**Films with (100) faces: surface energy and mean nearest-neighbour distance**

All values below are calculated results, not measurements: surface energy and mean nearest-neighbour distance of 12 films with (100) faces, obtained with SevenNet-l3i5 using SevenNet 0.13.0.

\begin{tabular}{lrrrr}
\hline
crystal & crystal structure & film & surface energy (J/m²) & mean nearest-neighbour distance (Å) \\
\hline
ThPt2Si2(100) & P4/nmm & 6.4 Å & 1.3 & 2.57 \\
Al2Ru(100) & Fddd & 10.6 Å & 1.9 & 2.50 \\
Ni2Ir3(100) & C2/m & 3.8 Å & 1.7 & 2.48 \\
V2CoRhGe2(100) & Pmn2\_1 & 3.7 Å & 1.6 & 2.43 \\
ThCoSi3(100) & I4mm & 12.4 Å & 1.2 & 2.42 \\
NiPdGe2(100) & Pmn2\_1 & 8.8 Å & 1.0 & 2.41 \\
HfNi2Si2(100) & I4/mmm & 3.8 Å & 1.6 & 2.35 \\
ZrCo2Si2(100) & I4/mmm & 5.6 Å & 2.2 & 2.34 \\
Hf4CN(100) & Cmmm & 3.8 Å & 1.7 & 2.16 \\
Mn2AlB2(100) & Cmmm & 7.2 Å & 2.8 & 2.00 \\
Zn2CdO3(100) & Cmc2\_1 & 10.1 Å & 0.8 & 1.99 \\
TiO2(100) & rutile & 11.6 Å & 0.7 & 1.89 \\
\hline
\end{tabular}

In this set, mean nearest-neighbour distance does not follow surface energy in any clear way.